Density of states near the Fermi level and work function of films that contain molybdenum

This exercise uses 19 films that contain molybdenum. Their density of states near the Fermi level and work function come from calculations with PBEsol in SIESTA 5.4.2. The atomic positions and cells had already been relaxed with PBE.

```
crystal        crystal structure    film  DOS within 0.2 eV of the Fermi level (states/eV per atom)  work function (eV)
PtMo(100)                   Pmma   4.5 Å                                                      1.284                4.86
MoB2(11-20)                 R-3m   7.5 Å                                                      0.450                4.80
Ni4ReMo(100)                C2/m   7.6 Å                                                      1.098                4.72
WMoSi4(100)                 C2/m   4.1 Å                                                      0.771                4.66
NiMo(101)                 P4/nmm  10.9 Å                                                      1.234                4.61
MoSiC2(11-20)                R3m   7.8 Å                                                      0.463                4.53
W2MoSi6(100)                C2/m   3.9 Å                                                      1.095                4.49
CrMoSiGe(001)               P2_1   4.8 Å                                                      0.718                4.47
WMo(010)                    Cmmm  13.5 Å                                                      0.684                4.45
TiRe2Mo(110)             Heusler   6.6 Å                                                      1.108                4.43
MoSiGe(010)                 Cmmm   8.1 Å                                                      0.435                4.38
NbW2Mo3(010)                Amm2   4.5 Å                                                      1.120                4.31
WMoN2(100)                  Imm2   7.2 Å                                                      0.644                4.28
Nb2WMo(010)                 Cmm2   9.2 Å                                                      0.899                4.24
MoC(11-20)               WC type   8.7 Å                                                      0.466                4.11
MoN(11-20)              P6_3/mmc   7.2 Å                                                      0.606                4.04
TiMoSi4(110)                F222   4.1 Å                                                      0.487                3.98
Nb2Mo3(100)                 C2/m  19.6 Å                                                      0.644                3.75
Ta2WMo2(100)                C2/m   6.5 Å                                                      1.210                3.70
```

Of all the crystals, PtMo(100) has the highest density of states near the Fermi level. It is 1.284 states/eV per atom. At the other end stands MoSiGe(010), with 0.435 states/eV per atom. Compare the work function with the density of states near the Fermi level. No clear pattern appears.